The table lists the effective electron mass and band gap of 6 crystals that contain silicon, calculated with LDA in SIESTA 5.4.2. The geometries come from an earlier relaxation with another method, PBEsol. The mean atomic mass follows directly from the formula and is not a calculated value.

| crystal | electron mass (mₑ) | mean atomic mass (u) | band gap (eV) |
|---|---|---|---|
| Sc2SiGeO7 (C2/m) | 1.984 | 28 | 4.29 |
| Hf3Si3N8 (Imm2) | 0.731 | 52 | 1.41 |
| SiGeO4 (P2_1/c) | 0.381 | 27 | 2.79 |
| MgZnSiO4 (I2_12_12_1) | 0.373 | 26 | 3.47 |
| Si3Ge3N8 (R-3m) | 0.368 | 30 | 2.49 |
| Si3Ge3N8 (Imm2) | 0.366 | 30 | 1.97 |

Crystals with a higher mean atomic mass mostly have a smaller band gap. An exception: Sc2SiGeO7 has a higher mean atomic mass than SiGeO4 (28 u against 27 u), and still its band gap of 4.29 eV is larger than that of SiGeO4, 2.79 eV. The mean band gap is 3.52 eV among the 3 crystals that contain oxygen and 1.96 eV among the rest. Calculated with LDA, a band gap is usually smaller than the measured one.